Here we look at 8 crystals that contain silicon. Their volume per atom and formation energy were calculated with SevenNet-l3i5, using SevenNet, and are collected in the table. Unlike the other columns, the mean atomic mass comes straight from the formula and not from the calculations.

```
crystal,structure,mean atomic mass (u),volume per atom (Å³),formation energy (eV/atom)
SiGeO4,I4_1md,27.5,8.8,-2.086
Si2P2O,Cmc2_1,26.8,18.2,-0.758
TiVSiC,R3m,34.7,12.2,-0.731
NiPt4Mo2Si5,Pm,97.6,14.8,-0.510
SrSi,Cmcm,57.9,27.9,-0.468
SiGe,P3m1,50.4,22.0,0.012
Si2Ge,P3m1,42.9,21.4,0.018
Si2GeSn5,Cm,90.3,29.9,0.100
```

If we order the crystals by formation energy, the volume per atom mostly increases along the list as well. Check Si2Ge and SrSi for yourself. Si2Ge has the higher formation energy (0.018 eV/atom, against -0.468 eV/atom for SrSi), yet its volume per atom (21.4 Å³) is smaller than that of SrSi (27.9 Å³). The largest volume per atom in the table is that of Si2GeSn5, at 29.9 Å³. At the other end stands SiGeO4, with 8.8 Å³.